Using MACE with MACE-MPA-0+D3(BJ), we computed volume per atom and density for 16 crystals that contain hafnium. The values follow. The mean atomic mass is not a calculated result but follows from the formula.

\begin{tabular}{lrrrr}
\hline
crystal & structure & volume per atom (Å³) & mean atomic mass (u) & density (g/cm³) \\
\hline
HfCl4 & P2/c & 27.8 & 64.1 & 3.83 \\
Zr2Hf2Se5S3 & P3m1 & 23.3 & 85.9 & 6.12 \\
HfSiO4 & Cmc2\_1 & 23.3 & 45.1 & 3.22 \\
HfSeS & Pm & 22.7 & 96.5 & 7.07 \\
Hf2TiSnS8 & Cm & 21.0 & 65.0 & 5.13 \\
Zr2HfTiSO7 & C2 & 14.9 & 46.1 & 5.14 \\
BaHf2PbO6 & P4/mmm & 14.4 & 79.8 & 9.19 \\
Hf2CO6 & C2 & 13.1 & 51.7 & 6.57 \\
Sr2HfTiO6 & I4/m & 12.8 & 49.8 & 6.43 \\
ZrHfO4 & Pnc2 & 12.5 & 55.6 & 7.40 \\
Ce2HfO6 & P-3m1 & 12.5 & 61.6 & 8.21 \\
Hf4SiGeSn2O16 & P-4m2 & 12.3 & 54.5 & 7.35 \\
HfO2 & Pbca & 11.6 & 70.2 & 10.07 \\
ZrHf3O8 & I-42m & 11.2 & 62.9 & 9.34 \\
HfSiO4 & I4\_1/amd & 10.8 & 45.1 & 6.90 \\
SrHfAl2O6 & P4/mmm & 10.1 & 41.6 & 6.86 \\
\hline
\end{tabular}

A larger volume per atom mostly goes with a lower density. An exception: BaHf2PbO6 has the larger volume per atom (14.4 Å³ against 10.1 Å³ for SrHfAl2O6) but a higher density (9.19 g/cm³ against 6.86 g/cm³). Heavier atoms on average, 79.8 u against 41.6 u, make BaHf2PbO6 denser than SrHfAl2O6, even though each atom of BaHf2PbO6 takes up more room.